Computed Young's modulus, elastic constant C12, elastic constant C44 and transverse speed of sound for crystals of two elements

The Young's modulus, elastic constant C12, elastic constant C44 and transverse speed of sound shown here for 14 crystals of two elements were not measured but calculated, with PBEsol as implemented in the unnamed plane-wave code.

| crystal | Young's modulus (GPa) | C12 (GPa) | C44 (GPa) | transverse speed of sound (km/s) |
|---|---|---|---|---|
| Be2C (antifluorite) | 514 | 18.4 | 211 | 9.8 |
| WO3 (P6/mmm) | 291 | 91.4 | 60 | 4.3 |
| Al3Co2 (P-3m1) | 214 | 107.2 | 82 | 4.1 |
| Co3W (Cu3Au type) | 430 | 222.2 | 210 | 3.6 |
| YAs (rock salt) | 133 | 24.1 | 39 | 3.1 |
| Ti5Cu3 (P4/mmm) | 138 | 83.9 | 85 | 2.9 |
| HfOs (CsCl type) | 317 | 143.7 | 113 | 2.6 |
| LiCu2 (CdI2 type) | 98 | 79.3 | 24 | 2.4 |
| LuNi2 (cubic Laves) | 165 | 115.8 | 76 | 2.3 |
| In2Ni (P4/mmm) | 109 | 42.2 | 34 | 2.2 |
| MgAg2 (cubic Laves) | 80 | 71.8 | 40 | 2.1 |
| HfCu (CsCl type) | 79 | 129.6 | 47 | 1.5 |
| ZrV2 (cubic Laves) | 39 | 139.1 | 11 | 1.4 |
| OsPb (P2_13) | 79 | 133.6 | 24 | 1.3 |

- The highest transverse speed of sound in the table was found for Be2C (9.8 km/s), the lowest for OsPb (1.3 km/s).
- Crystals with a higher transverse speed of sound generally also had a higher Young's modulus.
- This did not hold for WO3 and Co3W. The transverse speed of sound of WO3, 4.3 km/s, exceeded that of Co3W, 3.6 km/s, but the Young's modulus of WO3 was lower, at 291 GPa against 430 GPa.